The table lists the maximum gap near the Fermi level and substitution energy of 6 calcium-doped crystals, calculated with r2SCAN in GPAW 26.7.0.

```
crystal    crystal structure                      defect  max. gap near the Fermi level (eV)  substitution energy (eV)
YNbNi2Sn2                R3m  Ca-doped, cell of 24 atoms                                0.38                     1.248
Ba2ZrHfO6             P4/mmm  Ca-doped, cell of 30 atoms                                3.97                     0.778
K2ZrO3                  Pnma  Ca-doped, cell of 24 atoms                                3.55                     0.022
K4CdAs2                 R-3m  Ca-doped, cell of 28 atoms                                0.89                    −0.030
SrSiO3      cubic perovskite  Ca-doped, cell of 40 atoms                                3.83                    −0.340
CdSe                wurtzite  Ca-doped, cell of 36 atoms                                1.20                    −2.377
```

Of all entries, Ca-doped Ba2ZrHfO6 has the largest maximum gap near the Fermi level, 3.97 eV, and Ca-doped YNbNi2Sn2 the smallest, 0.38 eV. No clear tendency links the maximum gap near the Fermi level of these crystals to their substitution energy. The 3 crystals that contain oxygen have a mean maximum gap near the Fermi level of 3.78 eV, the others a mean of 0.82 eV.

All defects are neutral. Their energies are given for atoms exchanged with the pure elements.